Computed values of outward shift of the neighbours, maximum shift of a host atom and defect formation energy for nitrogen vacancies in crystals that contain nitrogen

Listed in the table are the outward shift of the neighbours, maximum shift of a host atom and defect formation energy of 7 nitrogen vacancies in crystals that contain nitrogen, computed with PBEsol using the VASP code.

| crystal | crystal structure | defect | mean outward shift of neighbours (Å) | max. shift of a host atom (Å) | defect formation energy (eV) |
|---|---|---|---|---|---|
| Zr3CN2 | I4/mmm | N vacancy, cell of 29 atoms | 0.081 | 0.1 | 3.471 |
| Y2Sc2InN5 | C2/m | N vacancy (next to 2 Sc and 4 Y), cell of 29 atoms | 0.076 | 0.1 | 3.823 |
| MgSnN2 | R3m | N vacancy (next to 3 Mg and 1 Sn), cell of 27 atoms | 0.126 | 0.2 | 0.770 |
| Cu4HN | P-42m | N vacancy, +1.2% biaxial strain in the (001) plane, cell of 23 atoms | -0.299 | 0.3 | -1.286 |
| Ga4InN5 | I-4 | N vacancy (next to 3 Ga and 1 In), cell of 29 atoms | -0.040 | 0.3 | 3.092 |
| Ga2CuSiN4 | P-6m2 | N vacancy (next to 3 Cu), cell of 31 atoms | -0.338 | 0.3 | -0.210 |
| BaC2S2N2 | C2/c | N vacancy, cell of 27 atoms | -0.815 | 0.9 | 3.618 |

The outward shift of the neighbours is largest for the N vacancy in MgSnN2 (0.126 Å) and smallest for the N vacancy in BaC2S2N2 (-0.815 Å). Crystals with a larger maximum shift of a host atom tend to have a smaller outward shift of the neighbours, although the trend is not strict. Look at the N vacancy in MgSnN2 and the N vacancy in Y2Sc2InN5 to see that the rule is not strict: the N vacancy in MgSnN2 has a larger maximum shift of a host atom (0.2 Å against 0.1 Å), but a larger outward shift of the neighbours (0.126 Å against 0.076 Å). All defects considered here are neutral, and their energies refer to atoms exchanged with the pure elements.